## Exercise: comparing Young's modulus and elastic constant C44 across crystals that contain tin

The table below lists the Young's modulus and elastic constant C44 of 11 crystals that contain tin, all calculated with PET-OMAD-S in UPET 0.3.1.

```
crystal	Young's modulus (GPa)	C44 (GPa)
MgSnO3 (cubic perovskite)	185.2	49.8
NbSnC2 (R3m)	130.6	26.6
ZrNi2Sn (Heusler)	128.9	67.2
Si8GeSn (R3m)	105.1	35.0
Si2Ge3Sn2C (R3m)	95.6	31.5
Ge9Sn4C3 (P3m1)	93.2	31.7
Si7GeSn2 (R3m)	90.5	29.6
Si5Ge3Sn2 (R3m)	77.6	27.7
Cd3SnSe4 (P4/mmm)	72.0	20.4
La2Sc2SiSn (I4mm)	65.0	8.0
SiSn (P-3m1)	58.2	22.0
```

The highest Young's modulus in the table is that of MgSnO3, at 185.2 GPa. At the other end stands SiSn, with 58.2 GPa. On the whole, a higher Young's modulus goes with a higher elastic constant C44 in this table. Check NbSnC2 and Ge9Sn4C3 for yourself. NbSnC2 has the higher Young's modulus (130.6 GPa, against 93.2 GPa for Ge9Sn4C3), yet its elastic constant C44 (26.6 GPa) is lower than that of Ge9Sn4C3 (31.7 GPa). A mean Young's modulus of 82.0 GPa is found for the 6 crystals that contain silicon, and one of 122.0 GPa for the rest. With Young's moduli of 130.6 GPa and 128.9 GPa, NbSnC2 and ZrNi2Sn are close in Young's modulus, but their elastic constants C44 (26.6 GPa and 67.2 GPa) are not.